For 10 crystals that contain magnesium, we calculated the formation energy and band gap with PBE, using GPAW. The results are collected in the table.

| crystal | formation energy (eV/atom) | band gap (eV) |
|---|---|---|
| Mg2CuAg (P4/mmm) | -0.17 | 0.0 |
| Li2MgSn (P6_3/mmc) | -0.32 | 0.0 |
| Mg3ZnTe4 (Pm-3m) | -0.64 | 0.0 |
| MgAlSe2I (P2/m) | -0.73 | 1.0 |
| MgCd3SeS3 (Pm) | -0.83 | 1.2 |
| MgZn3Se4 (P3m1) | -0.84 | 1.3 |
| Mg3CdTe3S (Pmm2) | -0.88 | 1.4 |
| MgMn4O8 (F-43m) | -1.79 | 0.0 |
| MgZnSiO4 (Imma) | -2.29 | 3.0 |
| Ca2MgCdF8 (Pmm2) | -3.31 | 4.8 |

With -0.17 eV/atom, the formation energy of Mg2CuAg is the highest in this table. The formation energy of Ca2MgCdF8, -3.31 eV/atom, is the lowest. If you compare the formation energy and the band gap column, you will see that a higher formation energy mostly goes with a smaller band gap. MgCd3SeS3 and MgMn4O8 go against this tendency. The formation energy is -0.83 eV/atom for MgCd3SeS3 and -1.79 eV/atom for MgMn4O8, so it is higher for MgCd3SeS3, but the band gap of MgCd3SeS3 is larger: 1.2 eV compared with 0.0 eV.